Using SevenNet-l3i5 in SevenNet 0.13.0, we obtain the density and mean nearest-neighbour distance of 9 crystals of space group Cm that contain sulfur. The table below lists the results. The formula fixes the mean atomic mass, so this column does not depend on the calculations.

| crystal | density (g/cm³) | mean atomic mass (u) | mean nearest-neighbour distance (Å) |
|---|---|---|---|
| Na4SiGeS4O2 | 2.30 | 29.41 | 2.1525 |
| Mg4TeSeS2 | 2.87 | 45.99 | 2.5336 |
| AlGa2InS6 | 3.51 | 47.36 | 2.3224 |
| HfTi3S8 | 3.86 | 48.21 | 2.3533 |
| Mg2Zn2Cd2S5O | 3.80 | 48.37 | 2.3165 |
| Cu2SnS3 | 4.58 | 57.00 | 2.3235 |
| La4SeS3O4 | 5.50 | 66.23 | 2.3277 |
| HfSnS3O | 5.31 | 68.23 | 2.2610 |
| Ge3Sb2Te3S3 | 4.96 | 85.49 | 2.5980 |

Where the mean atomic mass is higher, the density is mostly higher too. The tendency does not hold for Ge3Sb2Te3S3 and La4SeS3O4. With 85.49 u against 66.23 u, Ge3Sb2Te3S3 has the higher mean atomic mass, yet its density is lower: 4.96 g/cm³ against 5.50 g/cm³. Heavier atoms alone would make Ge3Sb2Te3S3 denser than La4SeS3O4. The larger room they take up, 28.6 Å³ per atom compared with 20.0 Å³, reverses this and makes Ge3Sb2Te3S3 the less dense of the two. The density is highest for La4SeS3O4, at 5.50 g/cm³, and lowest for Na4SiGeS4O2, at 2.30 g/cm³.